Crystals of two elements: Fermi velocity and density of states near the Fermi level

Table lists 9 crystals of two elements with Fermi velocity and density of states near the Fermi level, calculated with RPBE in SIESTA 5.4.2. Before the runs, all structures had been relaxed with PBE. The mean atomic mass column comes from the formula, not from the calculations.

```
crystal              mean Fermi velocity (×10⁵ m/s)  mean atomic mass (u)  DOS within 0.2 eV of the Fermi level (states/eV per atom)
CoAg (WC type)                                  3.4                 83.40                                                       0.99
ZrS (P4/nmm)                                    5.1                 61.64                                                       0.64
CoAg3 (P-6m2)                                   4.6                 95.64                                                       0.71
FeRh (CsCl type)                                3.0                 79.38                                                       0.98
AlRh (CsCl type)                                5.6                 64.95                                                       0.29
MgRh (CsCl type)                                6.1                 63.61                                                       0.61
Ir2P (antifluorite)                             9.6                138.47                                                       0.31
NiS (NiAs type)                                 3.2                 45.38                                                       0.68
NbMo (CsCl type)                                8.4                 94.43                                                       0.58
```

Where the density of states near the Fermi level is higher, the Fermi velocity is mostly lower. Counterexample: density of states near the Fermi level of NbMo is higher than that of AlRh (0.58 states/eV per atom, 0.29 states/eV per atom), yet the Fermi velocity of NbMo is higher (8.4 ×10⁵ m/s, 5.6 ×10⁵ m/s). The highest density of states near the Fermi level belongs to CoAg (0.99 states/eV per atom) and the lowest to AlRh (0.29 states/eV per atom).